**Computed values for crystals of space group C2/c: Young's modulus and longitudinal speed of sound**

The table lists the Young's modulus and longitudinal speed of sound of 6 crystals of space group C2/c. The values were calculated with r2SCAN in the unnamed plane-wave code. Unlike the other values, the mean atomic mass follows directly from the formula.

```
crystal	Young's modulus (GPa)	longitudinal speed of sound (km/s)	mean atomic mass (u)
Sc2GeO5	177	7.839	30
BaCuAgO2	59	3.889	68
YNbO4	167	6.523	41
Ca2In2O5	134	5.937	43
LaNbO4	103	5.116	49
Ga2GeO5	187	7.020	37
```

The longitudinal speed of sound ranges from 3.889 km/s for BaCuAgO2 to 7.839 km/s for Sc2GeO5. The order by longitudinal speed of sound is the exact reverse of the order by mean atomic mass.